Below are the defect formation energy, maximum shift of a host atom and outward shift of the neighbours for 7 indium vacancies, calculated with MACE-MPA-0+D3(BJ) as implemented in MACE.

| crystal | crystal structure | defect | defect formation energy (eV) | max. shift of a host atom (Å) | mean outward shift of neighbours (Å) |
|---|---|---|---|---|---|
| InCuO2 | P6_3/mmc | In vacancy, cell of 31 atoms | 5.391 | 0.2 | 0.15 |
| GaInAs2 | P-4m2 | In vacancy, cell of 31 atoms | 1.816 | 0.4 | -0.39 |
| Mg3In2SiO8 | Cm | In vacancy (site 1 of 2), cell of 27 atoms | 8.329 | 0.5 | 0.20 |
| InSb | zinc blende | In vacancy, cell of 31 atoms | 1.006 | 0.5 | -0.50 |
| In2SbAs | P3m1 | In vacancy (next to 3 As and 1 Sb), +1% biaxial strain in the (0001) plane, cell of 35 atoms | 1.830 | 0.6 | -0.27 |
| GaInTe2 | P-6m2 | In vacancy, cell of 31 atoms | 1.607 | 1.0 | -0.62 |
| Ga3InSe2S2 | P3m1 | In vacancy, cell of 31 atoms | 2.256 | 1.6 | -0.34 |

The defect formation energy spans from 1.006 eV for the In vacancy in InSb up to 8.329 eV for the In vacancy in Mg3In2SiO8. As a rough rule in this table, the defect formation energy is higher for crystals whose outward shift of the neighbours is larger, although not every pair follows it. One pair that goes against the trend is the In vacancy in InSb and the In vacancy in GaInTe2. The outward shift of the neighbours is -0.50 Å for the In vacancy in InSb and -0.62 Å for the In vacancy in GaInTe2, while the defect formation energy is 1.006 eV and 1.607 eV, so the defect formation energy of the In vacancy in InSb is lower despite its larger outward shift of the neighbours. Taking only the 3 crystals that contain gallium, the average defect formation energy is 1.893 eV, compared with 4.139 eV for those that do not. The defect energies are for neutral defects, with atoms exchanged with the pure elements.